### Computed ionisation energy and maximum atomic spin moment across sheets that contain chlorine

This brief covers 6 sheets that contain chlorine. Their ionisation energy and maximum atomic spin moment were calculated with LDA, run in GPAW. Each structure had first been relaxed with rev-vdW-DF2.

| crystal | form | ionisation energy (eV) | max. spin moment of an atom (μB) |
|---|---|---|---|
| MnCdCl4 | 2 layers | 6.48 | 4.35 |
| MnCl2 | 3 layers | 6.31 | 4.30 |
| MnGeCl6 | single layer | 6.08 | 4.28 |
| CrCl3 | 2 layers | 6.62 | 2.69 |
| Ag2ReCl6 | 2 layers | 6.27 | 2.04 |
| NiCl2 | 4 layers | 6.54 | 1.42 |

Of all the entries, MnCdCl4 has the largest maximum atomic spin moment, at 4.35 μB. The smallest maximum atomic spin moment, 1.42 μB, is found for NiCl2. The maximum atomic spin moment does not follow the ionisation energy in any clear way here.